## Crystals of space group R3m that contain carbon: densities

We begin with a table of 12 crystals of space group R3m that contain carbon and their densities. The values come from calculations with PBE, carried out in VASP. The mean atomic mass in the table is not a result of the calculations. It follows directly from the formula.

<table>
<tr><th>crystal</th><th>density (g/cm³)</th><th>mean atomic mass (u)</th></tr>
<tr><td>Ge4Sn7C3</td><td>5.77</td><td>82.68</td></tr>
<tr><td>ZrHfC2</td><td>7.50</td><td>73.43</td></tr>
<tr><td>TaVMoC2</td><td>10.10</td><td>70.37</td></tr>
<tr><td>TiTaSiC</td><td>8.19</td><td>67.23</td></tr>
<tr><td>Hf2Ti3CN4</td><td>8.90</td><td>56.86</td></tr>
<tr><td>TiMoC</td><td>6.74</td><td>51.94</td></tr>
<tr><td>VGaGeC</td><td>5.46</td><td>51.33</td></tr>
<tr><td>TiNbCN</td><td>6.60</td><td>41.70</td></tr>
<tr><td>Si4PbC5</td><td>5.27</td><td>37.96</td></tr>
<tr><td>Si7Ge4C3</td><td>3.77</td><td>37.37</td></tr>
<tr><td>Si4SnC5</td><td>4.16</td><td>29.11</td></tr>
<tr><td>Si4GeC5</td><td>3.76</td><td>24.50</td></tr>
</table>

If we compare the density with the mean atomic mass, we see a general tendency for a higher density to come with a higher mean atomic mass. We should not read too much into this tendency. For Hf2Ti3CN4 the density is 8.90 g/cm³ and for Ge4Sn7C3 it is 5.77 g/cm³, so Hf2Ti3CN4 has the higher density. Its mean atomic mass, however, is lower, at 56.86 u against 82.68 u. Although the atoms of Ge4Sn7C3 are heavier, it is the less dense of the two. They take up more room, 23.8 Å³ per atom against 10.6 Å³ for Hf2Ti3CN4, and since density is the mean atomic mass divided by the volume per atom, this explains the difference. A clear trend appears in Si4GeC5 3.76 g/cm³, Si4SnC5 4.16 g/cm³, Si4PbC5 5.27 g/cm³, where only one element changes down a group: the density increases from each crystal to the next. The 4 crystals that contain germanium have a mean density of 4.69 g/cm³, while the others average 7.18 g/cm³. Among the crystals in the table, TaVMoC2 has the highest density (10.10 g/cm³), and Si4GeC5 has the lowest density (3.76 g/cm³).